## Calculated surface energy, density of states near the Fermi level, mean nearest-neighbour distance and work function of films with (111) faces

Using r2SCAN in the unnamed plane-wave code, we calculate the surface energy, density of states near the Fermi level, mean nearest-neighbour distance and work function for each of 12 films with (111) faces. The table shows the values.

| crystal | crystal structure | film | surface energy (J/m²) | DOS within 0.2 eV of the Fermi level (states/eV per atom) | mean nearest-neighbour distance (Å) | work function (eV) |
|---|---|---|---|---|---|---|
| Mo(111) | bcc | 8.1 Å | 3.29 | 0.682 | 2.57 | 4.04 |
| TaCo3(111) | Cu3Au type | 8.3 Å | 3.10 | 1.261 | 2.48 | 4.98 |
| V(111) | bcc | 12.0 Å | 2.98 | 1.597 | 2.42 | 3.84 |
| Co(111) | fcc | 4.1 Å | 2.31 | 0.578 | 2.36 | 4.91 |
| CoSi2(111) | fluorite | 18.4 Å | 1.68 | 0.453 | 2.29 | 5.24 |
| Pd(111) | fcc | 11.4 Å | 1.51 | 2.112 | 2.76 | 5.22 |
| Al2Au(111) | antifluorite | 10.4 Å | 1.23 | 0.482 | 2.57 | 4.21 |
| NbCd3(111) | Cu3Au type | 4.9 Å | 1.18 | 0.998 | 2.83 | 4.15 |
| Al(111) | fcc | 11.7 Å | 0.97 | 0.465 | 2.82 | 4.16 |
| Th3Na(111) | Cu3Au type | 8.6 Å | 0.91 | 1.764 | 3.45 | 3.50 |
| La3In(111) | Cu3Au type | 8.8 Å | 0.80 | 1.211 | 3.41 | 3.09 |
| YPb3(111) | Cu3Au type | 14.1 Å | 0.42 | 0.553 | 3.24 | 3.72 |

We see work function and mean nearest-neighbour distance move in opposite directions in most rows: a crystal with a larger work function usually has a smaller mean nearest-neighbour distance. Pd(111) and V(111) go against this tendency: Pd(111) has the larger work function (5.22 eV against 3.84 eV), yet its mean nearest-neighbour distance is larger, 2.76 Å against 2.42 Å. The work function of CoSi2(111) is 5.24 eV and that of Pd(111) is 5.22 eV, almost the same, yet the mean nearest-neighbour distance differs clearly, 2.29 Å against 2.76 Å.